Here we compare 12 crystals that contain nickel. We calculate their volume per atom and minimum optical phonon frequency with LDA, using CP2K 2026.2. The formula fixes the mean atomic mass, so no calculation enters it.

| crystal | structure | volume per atom (Å³) | min. optical phonon at Γ (cm⁻¹) | mean atomic mass (u) |
|---|---|---|---|---|
| Ni2Sn | P6_3/mmc | 13.027 | 64.6 | 78.70 |
| Ni3Sn4 | C2/m | 16.921 | 99.2 | 92.99 |
| NiAg3 | P4/mmm | 14.678 | 101.1 | 95.58 |
| Ni3Sb | P6_3/mmc | 12.203 | 103.9 | 74.46 |
| AlNiCu | P3m1 | 11.605 | 113.5 | 49.74 |
| Ni2AsP | P-6m2 | 12.667 | 116.6 | 55.82 |
| Ni3P | Cu3Au type | 9.987 | 141.7 | 51.76 |
| ZnNi3C | Pm-3m | 10.022 | 147.8 | 50.69 |
| Al2GaNi2 | P3m1 | 12.953 | 159.0 | 48.21 |
| NiSi | Pmmn | 10.963 | 179.8 | 43.39 |
| ZrNiSn | half-Heusler | 18.055 | 204.2 | 89.54 |
| Al2Ni | antifluorite | 14.291 | 282.5 | 37.55 |

Of all entries, Al2Ni shows the highest minimum optical phonon frequency (282.5 cm⁻¹), while Ni2Sn shows the lowest minimum optical phonon frequency (64.6 cm⁻¹). Crystals with a higher mean atomic mass mostly have a lower minimum optical phonon frequency. Compare ZrNiSn and AlNiCu. The mean atomic mass of ZrNiSn is higher, 89.54 u against 49.74 u, but its minimum optical phonon frequency is higher: 204.2 cm⁻¹ against 113.5 cm⁻¹.